I ran r2SCAN calculations in the unnamed plane-wave code for 14 point defects in crystals that contain vanadium. The table gives their maximum gap near the Fermi level and change in volume per atom.

```
crystal,crystal structure,defect,max. gap near the Fermi level (eV),change in volume (%)
MgVO2,C2/m,"Sr-doped, cell of 32 atoms",1.331,5.00
ScVO4,I4_1/amd,"Se-doped, cell of 36 atoms",1.992,4.32
CaV2O6,C2/m,"Se-doped, cell of 54 atoms",1.903,3.62
Ta3VO10,Amm2,"Hf-doped, cell of 42 atoms",1.927,2.32
MgVO3,Cmcm,"S-doped, cell of 40 atoms",1.273,2.02
YVO4,I4_1/a,"Ta-doped, cell of 24 atoms",3.230,1.60
ScV2AgO7,C2,"Nb-doped, cell of 33 atoms",2.145,1.35
V2O5,C2/c,"Mo-doped, cell of 42 atoms",1.481,1.17
Ca2VO3,C2/m,"Zr-doped, cell of 48 atoms",0.392,1.01
V3Bi3N8,Pm,"Hf-doped, cell of 28 atoms",0.871,0.73
TaVO5,P2_1/m,5% N,0.689,0.25
VCr2AlO6,R3,"Si-doped, cell of 40 atoms",0.610,-0.18
VAg3O4,C2/c,"N-doped, cell of 32 atoms",1.122,-0.80
VAg3Te4,P-43m,25% Bi,0.491,-0.94
```

The maximum gap near the Fermi level of Ta-doped YVO4 is the largest here, 3.230 eV. The maximum gap near the Fermi level of Zr-doped Ca2VO3 is the smallest, 0.392 eV. Crystals with a larger change in volume per atom mostly have a larger maximum gap near the Fermi level as well. It is a tendency, not a strict rule. Sr-doped MgVO2 and Ta-doped YVO4 go against this. Sr-doped MgVO2 has the larger change in volume per atom, 5.00 % against 1.60 %. Yet its maximum gap near the Fermi level is smaller, 1.331 eV against 3.230 eV.